r2SCAN calculations in VASP 6.6.1 gave the net spin moment per atom and band gap on the k-point mesh listed here for 13 crystals of space group R-3m that contain oxygen. Before these calculations, the structures were relaxed using PBE+U. Zero stands for any gap under 0.1 eV. The mean atomic mass is not a calculated result but follows from the formula.

| crystal | net moment per atom (μB) | mean atomic mass (u) | gap on the k-point mesh (eV) |
|---|---|---|---|
| Li3MnFe3O8 | 0.800 | 24.75 | 0.9 |
| Li4Co3TeO8 | 0.563 | 28.76 | 0.8 |
| SrCa2V2O8 | 0.001 | 30.59 | 3.6 |
| VFe2Ni3O8 | 0.214 | 33.34 | 0.6 |
| Zn2Fe3NiO8 | 1.143 | 34.64 | 0.0 |
| VGa2Ni3O8 | 0.500 | 35.32 | 0.6 |
| K2NiSe2O6 | 0.000 | 35.53 | 3.0 |
| ZrMn6O8 | 0.000 | 36.59 | 2.1 |
| Nb4Co3O12F2 | 0.143 | 37.07 | 1.8 |
| Mn3Cu2TeO8 | 0.926 | 39.11 | 0.0 |
| Cd2FeNi3O8 | 0.571 | 41.77 | 0.0 |
| K2CrPd3O6 | 0.167 | 45.45 | 0.0 |
| Cs2MnSe2O6 | 0.000 | 52.24 | 3.4 |

Mean net spin moment per atom: 0.682 μB for the 4 crystals that contain iron, 0.256 μB for the rest. Broadly, net spin moment per atom and band gap on the k-point mesh run opposite, so a larger net spin moment per atom usually means a smaller band gap on the k-point mesh. The trend fails for Li3MnFe3O8 against K2CrPd3O6. With the larger net spin moment per atom (0.800 μB against 0.167 μB), Li3MnFe3O8 has the larger band gap on the k-point mesh (0.9 eV against 0.0 eV).